Lattice parameter a and minimum direct gap for a set of crystals of space group Fm-3m

Below you will find 6 crystals of space group Fm-3m, together with their lattice parameter a and minimum direct gap. These numbers were calculated using Quantum ESPRESSO and revPBE. Only the mean atomic mass column was not calculated in this way: it is taken from the formula.

| crystal | a (Å) | mean atomic mass (u) | minimum direct gap (eV) |
|---|---|---|---|
| Ba2ZnWO6 | 8.253 | 62.0 | 3.14 |
| FeSn2H6 | 7.286 | 33.3 | 0.18 |
| Ba2ZnTeO6 | 8.304 | 56.4 | 0.43 |
| Ba2ZnMoO6 | 8.236 | 53.2 | 2.34 |
| Ba2HfTiO6 | 8.270 | 59.7 | 2.39 |
| FePb2H6 | 7.481 | 52.9 | 0.80 |

Of the crystals in the table, Ba2ZnWO6 has the largest minimum direct gap, at 3.14 eV, and FeSn2H6 has the smallest, at 0.18 eV. The minimum direct gap and the mean atomic mass tend to rise together in this table, although not without exception. Compare Ba2ZnMoO6 with Ba2ZnTeO6. Although Ba2ZnMoO6 has the larger minimum direct gap of the two (2.34 eV and 0.43 eV), its mean atomic mass of 53.2 u is lower than the 56.4 u of Ba2ZnTeO6.